Outward shift of the neighbours and maximum shift of a host atom of point defects in crystals that contain titanium

This page lists the outward shift of the neighbours and maximum shift of a host atom of 13 point defects in crystals that contain titanium. I calculated all values with MACE-MPA-0 in MACE 0.3.16.

| crystal | crystal structure | defect | mean outward shift of neighbours (Å) | max. shift of a host atom (Å) |
|---|---|---|---|---|
| Ti4HgPbC2 | P-6m2 | Hg-on-Pb antisite, cell of 32 atoms | 0.00 | 0.01 |
| HfTiSi4 | P2_1/m | Hf-on-Ti antisite, cell of 24 atoms | 0.04 | 0.07 |
| Ti2MnNiO6 | R3 | Ni-on-Mn antisite, cell of 40 atoms | −0.06 | 0.07 |
| Ti8C5 | R-3m | Ti vacancy (4-fold site), cell of 25 atoms | 0.06 | 0.08 |
| TiMoN2 | P6_3/mmc | Ti vacancy, cell of 31 atoms | 0.06 | 0.09 |
| TiC | rock salt | C vacancy, cell of 31 atoms | 0.11 | 0.11 |
| SrTiO3 | P4mm | Sr vacancy, cell of 39 atoms | 0.09 | 0.12 |
| Ti4AlCdC2 | P-6m2 | C-on-Al antisite, cell of 32 atoms | −0.05 | 0.17 |
| HfTiO4 | Pmn2_1 | Hf-on-Ti antisite, cell of 24 atoms | 0.09 | 0.18 |
| Hf3TiO8 | P-43m | O vacancy (3-fold site), cell of 23 atoms | 0.10 | 0.20 |
| Ti3WO8 | Cmmm | O vacancy (site 3 of 3), cell of 23 atoms | 0.27 | 0.31 |
| TiO2 | Pbcn | Ti vacancy, cell of 23 atoms | 0.24 | 0.41 |
| HfTiS4 | Pc | Hf vacancy, cell of 23 atoms | 0.15 | 1.06 |

Maximum shift of a host atom ranges from 0.01 Å for the Hg-on-Pb antisite in Ti4HgPbC2 up to 1.06 Å for the Hf vacancy in HfTiS4. On the whole, maximum shift of a host atom rises with outward shift of the neighbours in this table, with some exceptions. One exception is the Ti vacancy in Ti8C5: its outward shift of the neighbours is larger than that of the C-on-Al antisite in Ti4AlCdC2 (0.06 Å against −0.05 Å), yet its maximum shift of a host atom is smaller (0.08 Å against 0.17 Å).